**Substitution energy, change in volume per atom and distance to the site's neighbours of point defects in crystals that contain tungsten**

This table holds calculated substitution energy, change in volume per atom and distance to the site's neighbours for 14 point defects in crystals that contain tungsten. The method was PET-OMat-S+D3(BJ), and the program UPET 0.3.1.

| crystal | crystal structure | defect | substitution energy (eV) | change in volume (%) | mean distance to neighbours (Å) |
|---|---|---|---|---|---|
| W2Se3S | P3m1 | Bi-doped, cell of 24 atoms | 2.55 | 3.54 | 2.829 |
| WMoSe2S2 | P3m1 | Sb-doped, cell of 24 atoms | 2.08 | 2.27 | 2.726 |
| W3MoSe4S4 | P3m1 | Bi-doped, cell of 36 atoms | 2.46 | 1.95 | 2.846 |
| W3MoSe2S6 | Pm | Br-doped, cell of 24 atoms | 1.10 | 1.33 | 2.615 |
| WMoS4 | P-6m2 | Ta-doped, cell of 24 atoms | −0.78 | 0.58 | 2.433 |
| WMoSe4 | P-6m2 | Nb-doped, cell of 24 atoms | −0.56 | 0.47 | 2.569 |
| W4SeS7 | P3m1 | Cl-doped, cell of 36 atoms | 0.81 | 0.23 | 2.508 |
| WTeS | P-3m1 | I-doped, −2.25% biaxial strain in the (0001) plane, cell of 24 atoms | 0.72 | −0.02 | 2.741 |
| ZrWN2 | P-6 | Hf-doped, cell of 36 atoms | 0.16 | −0.11 | 2.095 |
| W2TeSe3 | P3m1 | Sb-doped, cell of 24 atoms | 0.72 | −0.30 | 2.767 |
| W3MoSe8 | Pmm2 | Cl-doped, cell of 24 atoms | 0.29 | −0.33 | 2.482 |
| W2SeS3 | P3m1 | Cl-doped, cell of 24 atoms | 0.18 | −0.62 | 2.474 |
| WMoSeS3 | P3m1 | Cr-doped, cell of 24 atoms | 0.77 | −1.18 | 2.321 |
| WMoTeSe3 | P3m1 | P-doped, cell of 24 atoms | 0.05 | −1.72 | 2.448 |

As a tendency, the crystals whose distance to the site's neighbours is larger also show a higher substitution energy. An exception is found in Nb-doped WMoSe4 and Cr-doped WMoSeS3: the distance to the site's neighbours of Nb-doped WMoSe4 is larger (2.569 Å against 2.321 Å), but its substitution energy of −0.56 eV is lower than the 0.77 eV of Cr-doped WMoSeS3. A nearly equal distance to the site's neighbours (2.726 Å for Sb-doped WMoSe2S2, 2.741 Å for I-doped WTeS) does not bring an equal substitution energy here: the values are 2.08 eV and 0.72 eV. The distance to the site's neighbours ranges from 2.095 Å for Hf-doped ZrWN2 to 2.846 Å for Bi-doped W3MoSe4S4.

Energies are stated for neutral defects, where atoms are exchanged with the pure elements.